Ionisation energy, mean nearest-neighbour distance and band gap of films that contain phosphorus

The table below lists the ionisation energy, mean nearest-neighbour distance and band gap of 6 films that contain phosphorus, calculated with PBEsol in GPAW.

```
crystal         crystal structure   film  ionisation energy (eV)  mean nearest-neighbour distance (Å)  band gap (eV)
Al2BAsP2(100)               I-4m2  3.6 Å                     5.0                                2.113           1.43
AlInAsP(11-20)               P3m1  8.2 Å                     5.5                                2.414           1.61
Li3P(10-10)              P6_3/mmc  3.6 Å                     3.1                                2.277           0.87
AlP(11-20)               wurtzite  7.7 Å                     5.9                                2.328           1.80
Ba5P4(001)                   Pnma  8.4 Å                     2.2                                2.917           0.86
In3AsP2(100)                I-4m2  6.3 Å                     5.1                                2.552           0.41
```

There is a tendency for the band gap to increase along with the ionisation energy: crystals with a higher ionisation energy mostly have a larger band gap. One departure from the trend involves In3AsP2(100) and Li3P(10-10): In3AsP2(100) has the higher ionisation energy of the two (5.1 eV versus 3.1 eV) but the smaller band gap (0.41 eV versus 0.87 eV). The 3 crystals that contain aluminium have a mean band gap of 1.61 eV, compared with 0.71 eV for the remainder.